The maximum gap near the Fermi level and maximum atomic spin moment shown for these 21 point defects in crystals that contain oxygen are calculated values, obtained with DD-r2SCANH in the unnamed plane-wave code. Before these calculations, the crystal structures were relaxed with HSE06.

```
crystal   crystal structure                      defect  max. gap near the Fermi level (eV)  max. spin moment of an atom (μB)
Cd5S4O                I-4m2   P-doped, cell of 30 atoms                               1.334                              0.46
In2O3                  R-3c   P-doped, cell of 30 atoms                               1.530                              0.55
BaTiO3                 Amm2  As-doped, cell of 40 atoms                               1.702                              0.43
AlAgO2               Pna2_1   P-doped, cell of 32 atoms                               1.944                              0.32
MoBi6O12                R-3  Ge-doped, cell of 57 atoms                               2.200                              0.51
LuVO4              I4_1/amd                     4.17% P                               2.465                              0.39
ZrO2                 Pca2_1  Ag-doped, cell of 24 atoms                               2.920                              0.52
ZnGeO3                  R3c   P-doped, cell of 40 atoms                               3.012                              0.41
NbGaO4                 C2/m                    16.7% Zn                               3.080                              0.80
Ca2Ga2O5               Ima2   P-doped, cell of 36 atoms                               3.217                              0.40
SrTiO3               I4/mcm  Rh-doped, cell of 40 atoms                               3.238                              2.40
ZnGa2O4              spinel  Se-doped, cell of 28 atoms                               3.314                              0.38
HfSiO4             I4_1/amd  Ir-doped, cell of 48 atoms                               3.434                              0.61
LaVO4                P2_1/c  Sn-doped, cell of 24 atoms                               3.811                              0.83
Ga2O3                  C2/m  Ni-doped, cell of 30 atoms                               4.423                              2.16
Al2O3                  Pbcn  Sn-doped, cell of 40 atoms                               4.495                              0.24
Li2O           antifluorite  Cd-doped, cell of 48 atoms                               4.522                              0.14
MgVO3                  Cmcm   N-doped, cell of 40 atoms                               4.865                              0.80
GeO2                 P3_121  Mn-doped, cell of 27 atoms                               5.220                              2.62
ZrSiO4             I4_1/amd   B-doped, cell of 48 atoms                               5.251                              0.21
Y2Si2O7                C2/m   V-doped, cell of 33 atoms                               5.290                              0.80
```

The largest maximum gap near the Fermi level in the table belongs to V-doped Y2Si2O7, at 5.290 eV, and the smallest maximum gap near the Fermi level to P-doped Cd5S4O, at 1.334 eV. In this table, maximum gap near the Fermi level and maximum atomic spin moment show no clear relation.

The 3 crystals that contain silicon have a mean maximum gap near the Fermi level of 4.658 eV, against 3.183 eV for the rest. Similar maximum gaps near the Fermi level, 5.220 eV for Mn-doped GeO2 and 5.251 eV for B-doped ZrSiO4, go here with clearly different maximum atomic spin moments, 2.62 μB and 0.21 μB.